### Ionisation energy, surface energy, minimum direct gap and electron affinity for films that contain zinc

16 films that contain zinc, each with its ionisation energy, surface energy, minimum direct gap and electron affinity. The numbers come from my PBEsol calculations in GPAW.

```
crystal	crystal structure	film	ionisation energy (eV)	surface energy (J/m²)	minimum direct gap (eV)	electron affinity (eV)
MgZnO2(11-20)	R-3m	9.0 Å	4.8	1.9	1.157	3.70
MgZn2O3(010)	Imm2	4.8 Å	5.9	1.1	2.224	4.03
MgZn4S5(100)	I-4	12.8 Å	6.1	1.0	1.637	4.42
ZnCdO2(11-20)	R3m	8.4 Å	5.7	0.8	0.759	4.96
ZnGa2S4(101)	I-42m	4.7 Å	6.3	0.6	2.054	4.26
SrZn2Sb2(10-11)	P-3m1	10.4 Å	4.2	0.6	0.562	3.89
ZnP2(100)	Pna2_1	4.6 Å	5.1	0.6	1.794	3.59
SrZnCdAs2(11-20)	P3m1	4.3 Å	4.3	0.6	1.074	3.27
KZnP(11-20)	P6_3/mmc	8.1 Å	3.8	0.6	1.429	2.42
CdZnS2(11-20)	R3m	5.9 Å	5.9	0.5	2.023	3.91
ZnBe2CdTe3Se(010)	Cm	6.2 Å	5.6	0.4	1.659	4.02
Zn2SeS(010)	Cm	7.8 Å	6.0	0.4	2.357	3.60
Zn3SeS2(11-20)	P3m1	3.9 Å	6.0	0.4	2.699	3.29
ZnCd4Se3S2(100)	Imm2	8.3 Å	5.8	0.4	1.574	4.26
ZnHgS2(11-20)	R3m	7.9 Å	5.9	0.3	1.413	4.48
K4ZnP2(11-20)	R-3m	5.6 Å	2.0	0.3	0.603	1.44
```

Of all entries, Zn3SeS2(11-20) has the largest minimum direct gap (2.699 eV) and SrZn2Sb2(10-11) the smallest (0.562 eV). Where the minimum direct gap is larger, the ionisation energy is mostly higher as well. ZnP2(100) and ZnHgS2(11-20) go against this. ZnP2(100) has the larger minimum direct gap (1.794 eV against 1.413 eV), yet its ionisation energy is lower: 5.1 eV against 5.9 eV.